Let us work through a set of 6 crystals of space group Imm2 that contain nitrogen. Their band gap and lattice parameter a were calculated with ABINIT 10.8.3 at the PBE level and are listed below. The mean atomic mass listed here follows from the formula and does not depend on the calculations.

\begin{tabular}{lrrr}
\hline
crystal & band gap (eV) & mean atomic mass (u) & a (Å) \\
\hline
TaVN2 & 0.000 & 64.98 & 2.87 \\
TiTaN2 & 0.000 & 64.21 & 2.93 \\
TaCrN2 & 0.000 & 65.24 & 2.89 \\
Ga2InN3 & 0.600 & 49.38 & 3.32 \\
ScAlGaN3 & 1.674 & 30.61 & 3.03 \\
AlB2N3 & 3.084 & 15.10 & 2.73 \\
\hline
\end{tabular}

Of all the crystals listed, Ga2InN3 has the largest lattice parameter a, 3.32 Å, while AlB2N3 has the smallest, 2.73 Å. Comparing lattice parameter a with band gap, we find no clear relation between the two in this table.